# Computed band gap and volume per atom for crystals with the zinc-blende structure that contain selenium

This entry gives the calculated band gap and volume per atom for 6 crystals with the zinc-blende structure that contain selenium, obtained with r2SCAN+D3(BJ) in VASP 6.6.1. The formula gives the mean atomic mass directly. It is not an outcome of the calculations.

```
crystal  band gap (eV)  mean atomic mass (u)  volume per atom (Å³)
BeSe              3.09                    44                16.955
CuSe              0.00                    71                19.772
ZnSe              1.94                    72                22.360
GaSe              0.00                    74                27.956
CdSe              1.06                    96                28.452
HgSe              0.00                   140                29.193
```

The volumes per atom and the mean atomic masses put the crystals in identical order. In the series ZnSe 22.360 Å³, CdSe 28.452 Å³, HgSe 29.193 Å³, one element moves down its group of the periodic table, and the volume per atom rises at each step.